This brief covers 12 films that contain germanium. For each, it gives density of states near the Fermi level, work function and mean nearest-neighbour distance. The values come from PBE calculations run in GPAW.

<table>
<tr><th>crystal</th><th>crystal structure</th><th>film</th><th>DOS within 0.2 eV of the Fermi level (states/eV per atom)</th><th>work function (eV)</th><th>mean nearest-neighbour distance (Å)</th></tr>
<tr><td>Pd2SiGe(100)</td><td>Pmma</td><td>4.9 Å</td><td>0.205</td><td>4.7</td><td>2.494</td></tr>
<tr><td>SiGe4C3(11-20)</td><td>P3m1</td><td>5.0 Å</td><td>0.271</td><td>4.5</td><td>1.906</td></tr>
<tr><td>CaAl2Ge2(11-20)</td><td>P-3m1</td><td>6.3 Å</td><td>0.275</td><td>4.0</td><td>2.644</td></tr>
<tr><td>MoSiGe(010)</td><td>P2_1/m</td><td>6.8 Å</td><td>0.372</td><td>4.6</td><td>2.515</td></tr>
<tr><td>ScTaGe4(110)</td><td>F222</td><td>6.7 Å</td><td>0.451</td><td>4.4</td><td>2.594</td></tr>
<tr><td>Si2Ge3Pb(11-20)</td><td>P3m1</td><td>4.1 Å</td><td>0.498</td><td>4.5</td><td>2.467</td></tr>
<tr><td>SiGePbC(11-20)</td><td>R3m</td><td>5.8 Å</td><td>0.554</td><td>4.5</td><td>2.091</td></tr>
<tr><td>W2SiGe3(010)</td><td>Amm2</td><td>9.4 Å</td><td>0.576</td><td>4.4</td><td>2.571</td></tr>
<tr><td>Ge2Pb3(0001)</td><td>–</td><td>15 Å, Ge at the surface</td><td>0.577</td><td>4.4</td><td>3.148</td></tr>
<tr><td>Rh3SiGe2(100)</td><td>–</td><td>9 Å, Si at the surface</td><td>0.611</td><td>4.9</td><td>2.418</td></tr>
<tr><td>MgMnGe(100)</td><td>P4/nmm</td><td>3.9 Å</td><td>0.711</td><td>4.0</td><td>2.541</td></tr>
<tr><td>CoNiSiGe(010)</td><td>Pmn2_1</td><td>10.7 Å</td><td>0.800</td><td>4.7</td><td>2.325</td></tr>
</table>

For density of states near the Fermi level, CoNiSiGe(010) leads with 0.800 states/eV per atom. Pd2SiGe(100) comes last with 0.205 states/eV per atom. Knowing the work function of a crystal here says little about its density of states near the Fermi level.